Young's modulus and volume per atom of crystals of space group Cmmm: calculated values

This table gathers Young's modulus and volume per atom for 17 crystals of space group Cmmm. All of them came from PBEsol calculations run in the unnamed plane-wave code.

| crystal | Young's modulus (GPa) | volume per atom (Å³) |
|---|---|---|
| HfTa | 103.9 | 19.21 |
| TaNb3Ru4 | 252.1 | 15.45 |
| V5Au | 203.7 | 13.54 |
| Al4Ni3Ag | 156.0 | 12.72 |
| InMoO4 | 211.6 | 12.00 |
| TaSbO4 | 163.7 | 13.45 |
| HfGeO4 | 292.9 | 10.99 |
| SnPb3S4 | 82.5 | 25.18 |
| Al4Ni3Cu | 199.8 | 11.98 |
| NbWSi2Ge2 | 365.0 | 14.63 |
| Ta5Mo | 184.4 | 17.22 |
| Ta2CuRu | 202.6 | 15.05 |
| TiAl2 | 205.9 | 15.56 |
| Al7Ru | 108.2 | 15.04 |
| W4C3 | 532.6 | 11.08 |
| AgMo | 153.3 | 15.75 |
| YSc2F9 | 97.0 | 17.62 |

Crystals with a higher Young's modulus mostly had a smaller volume per atom. The tendency did not hold for TaNb3Ru4 and Al4Ni3Ag. Although TaNb3Ru4 had the higher Young's modulus, 252.1 GPa against 156.0 GPa, its volume per atom was larger (15.45 Å³ against 12.72 Å³). The expected order also failed to hold for NbWSi2Ge2 and Al4Ni3Cu. It was NbWSi2Ge2 that had the higher Young's modulus, 365.0 GPa against 199.8 GPa, but the volume per atom of NbWSi2Ge2 was larger, 14.63 Å³ against 11.98 Å³ for Al4Ni3Cu. For the 3 crystals that contain oxygen, the average volume per atom was 12.15 Å³. The remaining crystals averaged 15.72 Å³. The volume per atom ranged from 10.99 Å³ for HfGeO4 to 25.18 Å³ for SnPb3S4.